For 8 crystals that contain hafnium, the mean nearest-neighbour distance and minimum direct gap were calculated with AM05. The calculations were run in SIESTA, and the results are collected in the table. The mean atomic mass column is obtained from the formula alone, not from the calculations.

| crystal | structure | mean nearest-neighbour distance (Å) | minimum direct gap (eV) | mean atomic mass (u) |
|---|---|---|---|---|
| Zr2HfGeO8 | Cm | 1.9921 | 3.6 | 46.8 |
| BaMgHfTiO6 | F-43m | 2.1386 | 1.6 | 48.4 |
| HfGeO4 | I4_1/a | 1.8532 | 4.1 | 52.5 |
| Sr2ZrHfO6 | Amm2 | 2.1644 | 3.8 | 54.1 |
| ZrHfO4 | P-4m2 | 2.0679 | 4.3 | 55.6 |
| ZrHfO4 | P2_1 | 2.0615 | 4.1 | 55.6 |
| HfSnO4 | Pnc2 | 2.0374 | 2.8 | 60.2 |
| HfO2 | Pca2_1 | 2.0539 | 4.5 | 70.2 |

When the mean nearest-neighbour distance and the minimum direct gap are compared across the table, no consistent relation is found. Of all crystals in the table, HfGeO4 has the smallest mean nearest-neighbour distance (1.8532 Å) and Sr2ZrHfO6 the largest (2.1644 Å).